**Table: transverse speed of sound, bulk modulus and net spin moment per atom for crystals that contain cobalt**

This table holds calculated transverse speed of sound, bulk modulus and net spin moment per atom of 7 crystals that contain cobalt. Method: PBE, program: CP2K 2026.2. A note on the mass column. No calculation is needed for it. It comes from the chemical formula alone.

```
crystal                mean atomic mass (u)  transverse speed of sound (km/s)  bulk modulus (GPa)  net moment per atom (μB)
CoNiSi (half-Heusler)                  48.6                              1.48                 152                     0.558
CoGe (CsCl type)                       65.8                              2.13                 154                     0.431
TiCo (CsCl type)                       53.4                              3.03                  95                     0.459
Al2CoCu (P4/mmm)                       44.1                              3.29                 150                     0.134
FeCo (CsCl type)                       57.4                              3.46                 198                     2.302
FeCo2Si (Heusler)                      50.4                              3.60                 201                     1.405
Co3Mo (Cu3Au type)                     68.2                              3.84                 259                     0.213
```

A rough rule holds in this set. A higher transverse speed of sound tends to come with a higher bulk modulus. Treat it as a tendency only. The trend does not hold for every pair. Compare TiCo with CoNiSi. The transverse speed of sound of TiCo is 3.03 km/s, that of CoNiSi is 1.48 km/s. But the bulk modulus of TiCo is lower, at 95 GPa against 152 GPa.